Here we collect calculated density and volume per atom for 11 crystals that contain indium. The calculations used PBEsol and were run in Quantum ESPRESSO 7.5. No calculation was needed for the mean atomic mass, since it follows from the formula.

| crystal | structure | density (g/cm³) | volume per atom (Å³) | mean atomic mass (u) |
|---|---|---|---|---|
| AlGa2In2N5 | R-3m | 7.4 | 10.4 | 47 |
| Al4GaInN6 | Cm | 4.6 | 11.4 | 31 |
| InNiCu | P3m1 | 9.5 | 13.9 | 79 |
| InPN2 | P3m1 | 5.0 | 14.4 | 43 |
| AlInAsN | R3m | 5.2 | 18.4 | 58 |
| InAgS2 | R-3m | 6.2 | 19.1 | 72 |
| In6As5N | P31m | 5.8 | 25.5 | 90 |
| InTlP2 | R3m | 6.0 | 26.2 | 95 |
| AlInTlAs3 | Cm | 5.9 | 26.9 | 95 |
| InBi | Pmmn | 9.3 | 29.0 | 162 |
| In5AgTe8 | C2 | 5.9 | 34.0 | 122 |

The volume per atom and the mean atomic mass tend to go together in this table: a larger volume per atom usually comes with a higher mean atomic mass. AlInAsN and InNiCu go against this trend. AlInAsN has the larger volume per atom of the two (18.4 Å³ against 13.9 Å³), yet its mean atomic mass (58 u) is lower than that of InNiCu (79 u). The 5 crystals that contain nitrogen have a mean volume per atom of 16.0 Å³, compared with 24.9 Å³ for the others.